Table of minimum direct gap, mean nearest-neighbour distance and formation energy for crystals of space group R-3m

We ran PBEsol calculations in GPAW for 8 crystals of space group R-3m and report their minimum direct gap, mean nearest-neighbour distance and formation energy in the following table.

```
crystal,minimum direct gap (eV),mean nearest-neighbour distance (Å),formation energy (eV/atom)
KLaTe2,2.02,3.280,-1.444
Cs2Pb2Br3Cl3,1.55,3.094,-1.482
K3Ag3As2,1.01,2.870,-0.332
GaP,1.10,2.299,-0.260
KYF4,7.24,2.282,-3.723
RbIF2,2.66,2.276,-1.877
KIF2,2.67,2.223,-1.851
NaIF2,2.69,2.116,-1.709
```

The minimum direct gap ranges from 1.01 eV for K3Ag3As2 to 7.24 eV for KYF4. As a rule, the minimum direct gap tends to be smaller where the formation energy is higher. An example that does not fit is NaIF2, whose formation energy (−1.709 eV/atom) is higher than that of RbIF2 (−1.877 eV/atom), although its minimum direct gap (2.69 eV) is larger than that of RbIF2 (2.66 eV). Down one group (NaIF2 2.69 eV, KIF2 2.67 eV, RbIF2 2.66 eV), the minimum direct gap decreases without exception.